# Crystals that contain zinc: band gaps

Using FLEUR and LDA (VWN), I worked out the band gaps of 10 crystals that contain zinc. The results are gathered in the table. All structures were first relaxed with r2SCAN, and the calculations start from those. The mean atomic mass is not a result of the calculations. I read it off the formula.

| crystal | mean atomic mass (u) | band gap (eV) |
|---|---|---|
| ZnGeO3 (Pnma) | 37.2 | 2.0 |
| Zn5TeSeS3 (Imm2) | 63.0 | 0.9 |
| Zn3HgS4 (P3m1) | 65.6 | 0.7 |
| Cu2ZnSnSe4 (I-4) | 78.4 | 0.0 |
| Mg3ZnTe4 (P-43m) | 81.1 | 1.7 |
| MgZnAg6 (P4/mmm) | 92.1 | 0.0 |
| MgZn5Te6 (P-31m) | 93.1 | 0.0 |
| Zn3HgTe4 (P3m1) | 113.4 | 0.2 |
| HgZnTe2 (R3m) | 130.3 | 0.0 |
| MgZnAu6 (P4/mmm) | 158.9 | 0.0 |

Crystals with a higher mean atomic mass mostly turn out to have a smaller band gap. Zn3HgTe4 and Cu2ZnSnSe4 break the pattern. With 113.4 u, Zn3HgTe4 has the higher mean atomic mass (against 78.4 u for Cu2ZnSnSe4), while its band gap of 0.2 eV is larger than the 0.0 eV of Cu2ZnSnSe4. I found another exception in Mg3ZnTe4 and Zn3HgS4. Although Mg3ZnTe4 has the higher mean atomic mass of the two, 81.1 u versus 65.6 u, its band gap is larger: 1.7 eV against 0.7 eV for Zn3HgS4.